A table of point defects in crystals that contain gallium with their maximum shift of a host atom and outward shift of the neighbours

We calculated the maximum shift of a host atom and outward shift of the neighbours for 11 point defects in crystals that contain gallium with PBE in Quantum ESPRESSO. The results are given in the table.

```
crystal       crystal structure                                             defect  max. shift of a host atom (Å)  mean outward shift of neighbours (Å)
GaAlP2                    P-4m2                        P vacancy, cell of 31 atoms                           0.26                                  -0.2
GaPb3                  P6_3/mmc                       Ga vacancy, cell of 23 atoms                           0.07                                   0.0
Ga4In2Sb3As3               P3m1  As-on-Sb antisite (site 2 of 3), cell of 36 atoms                           0.17                                  -0.1
AlGaO3                     C2/m          O vacancy (1-fold site), cell of 29 atoms                           0.26                                   0.1
Al5GaIn2N8                 P3m1         Al vacancy (site 5 of 5), cell of 47 atoms                           0.36                                   0.3
GaIn2SbAs2                 Imm2                Ga-on-Sb antisite, cell of 30 atoms                           0.17                                  -0.1
GaMo3                     Pm-3n                       Ga vacancy, cell of 31 atoms                           0.05                                  -0.1
Ga3PO7                      R3m          O vacancy (2-fold site), cell of 32 atoms                           0.49                                  -0.2
Al2Ga4PN5                  P3m1         Ga vacancy (site 3 of 4), cell of 35 atoms                           0.47                                  -0.3
Ga3As2P                    P3m1         As vacancy (site 2 of 2), cell of 23 atoms                           0.25                                  -0.1
Al3Ga2InN6                 P3m1         Al vacancy (site 2 of 3), cell of 35 atoms                           0.39                                   0.4
```

The largest maximum shift of a host atom in the table belonged to the O vacancy in Ga3PO7, at 0.49 Å, while the Ga vacancy in GaMo3 had the smallest maximum shift of a host atom, at 0.05 Å. Knowing the maximum shift of a host atom of a crystal in this set did not tell us much about its outward shift of the neighbours. We split the table into the 3 crystals that contain nitrogen and the others. The mean maximum shift of a host atom was 0.41 Å for the first group and 0.21 Å for the second.